**Calculated band gaps for crystals of space group P-4m2**

Below are band gaps for 11 crystals of space group P-4m2. The values come from LDA calculations run in SIESTA. These calculations used structures already relaxed with PBE. Mean atomic masses come from the formulas, not from the calculations.

\begin{tabular}{lrr}
\hline
crystal & mean atomic mass (u) & band gap (eV) \\
\hline
InAlSb2 & 96.3 & 0.2 \\
NiPd2IrGe2 & 101.5 & 0.0 \\
HfNbSi2O8 & 38.0 & 0.0 \\
HfFeNi & 97.7 & 0.0 \\
HfTi2NbO8 & 41.3 & 0.0 \\
ScNbO4 & 33.6 & 1.8 \\
Ni2CuAg3Sn2 & 92.7 & 0.0 \\
ZrTiO4 & 33.8 & 2.3 \\
AlInP2 & 50.9 & 1.5 \\
HfGeO4 & 52.5 & 0.8 \\
TiGeO4 & 30.7 & 1.7 \\
\hline
\end{tabular}

Sorting by band gap brings out an inverse trend. A larger band gap generally means a lower mean atomic mass. Against the trend, InAlSb2 has a larger band gap than HfNbSi2O8, 0.2 eV against 0.0 eV, and a mean atomic mass that is higher, 96.3 u against 38.0 u. Averaged over the 3 crystals that contain nickel, the band gap comes to 0.0 eV. Over the others it comes to 1.0 eV. Measured band gaps are usually larger than those calculated with LDA.